**Calculated distance to the site's neighbours, change in volume per atom and density of states near the Fermi level for point defects in crystals that contain titanium**

The following table gives distance to the site's neighbours, change in volume per atom and density of states near the Fermi level for 9 point defects in crystals that contain titanium, as calculated by Quantum ESPRESSO at the PBEsol level.

| crystal | crystal structure | defect | mean distance to neighbours (Å) | change in volume (%) | DOS within 0.4 eV of the Fermi level (states/eV per atom) |
|---|---|---|---|---|---|
| Ti | P6/mmm | 11.1% Sc | 2.89 | 3.2 | 1.165 |
| Zr3Ti2Si3 | P6_3/mcm | Ag-doped, cell of 32 atoms | 2.76 | 0.5 | 0.612 |
| TiSi | Cmmm | 25% Nb | 2.75 | 2.5 | 0.587 |
| TiVBe4 | F-43m | 25% Zr | 2.69 | 2.7 | 0.626 |
| TiTaCN | R3m | Se-doped, cell of 28 atoms | 2.46 | 4.8 | 0.390 |
| TiNbCN | I-4m2 | 12.5% B | 2.19 | 1.0 | 0.343 |
| HfTi3N4 | Cmmm | 16.7% Zr, +1% biaxial strain in the (001) plane | 2.18 | 2.0 | 0.398 |
| Ti2ReB2 | P4/mbm | 12.5% F | 2.11 | 1.9 | 0.374 |
| Sr2TiNbO6 | P4/mmm | 16.7% N | 2.00 | 0.4 | 0.038 |

Crystals with a higher density of states near the Fermi level tend to have a larger distance to the site's neighbours. The tendency does not hold for TiVBe4 with 25% Zr compared with Ag-doped Zr3Ti2Si3. Although TiVBe4 with 25% Zr has the higher density of states near the Fermi level (0.626 states/eV per atom, against 0.612 states/eV per atom for Ag-doped Zr3Ti2Si3), its distance to the site's neighbours of 2.69 Å is smaller than the 2.76 Å of Ag-doped Zr3Ti2Si3. Density of states near the Fermi level: maximum 1.165 states/eV per atom for Ti with 11.1% Sc, minimum 0.038 states/eV per atom for Sr2TiNbO6 with 16.7% N.